## Table of ionisation energy, minimum direct gap and mean nearest-neighbour distance for films with (110) faces

For this part of the report, 16 films with (110) faces were calculated with LDA in VASP, and their ionisation energy, minimum direct gap and mean nearest-neighbour distance are given in the table.

```
crystal         crystal structure                     film  ionisation energy (eV)  minimum direct gap (eV)  mean nearest-neighbour distance (Å)
CdO(110)              zinc blende                   14.2 Å                     6.1                      0.3                                2.137
SnSeS(110)                 I4_1md                   10.6 Å                     6.0                      0.5                                2.560
In5Bi2Sb3(110)                  –  11 Å, Bi at the surface                     4.4                      0.5                                2.797
InSb(110)                       –   9 Å, Sb at the surface                     4.7                      0.8                                2.788
GaSb(110)                       –   9 Å, Sb at the surface                     4.7                      1.0                                2.613
CdTe(110)             zinc blende                    6.8 Å                     5.4                      1.5                                2.743
AlAs(110)             zinc blende                   12.2 Å                     5.5                      1.5                                2.428
CaTe(110)               rock salt                    8.9 Å                     4.6                      1.6                                3.018
TiO2(110)                       –   13 Å, O at the surface                     7.7                      2.0                                1.856
SiO2(110)                P4_12_12                   10.5 Å                     6.7                      2.7                                1.604
MgZnO2(110)                P4/mmm                   10.5 Å                     4.7                      2.9                                2.088
RbBr(110)               CsCl type                   22.4 Å                     5.4                      3.7                                3.425
HfO2(110)                  rutile                   13.5 Å                     7.7                      3.8                                1.992
BeSe(110)             zinc blende                    3.6 Å                     6.5                      3.9                                2.112
Sc2Si2O7(110)                C2/m                   15.1 Å                     7.5                      4.2                                1.702
CsCl(110)               CsCl type                   11.2 Å                     5.7                      4.5                                3.403
```

I found that a larger mean nearest-neighbour distance usually went together with a lower ionisation energy. CsCl(110) and GaSb(110) went against this. With 3.403 Å, CsCl(110) had a larger mean nearest-neighbour distance than GaSb(110), which had 2.613 Å. Even so, the ionisation energy of CsCl(110), 5.7 eV, was higher than that of GaSb(110), 4.7 eV.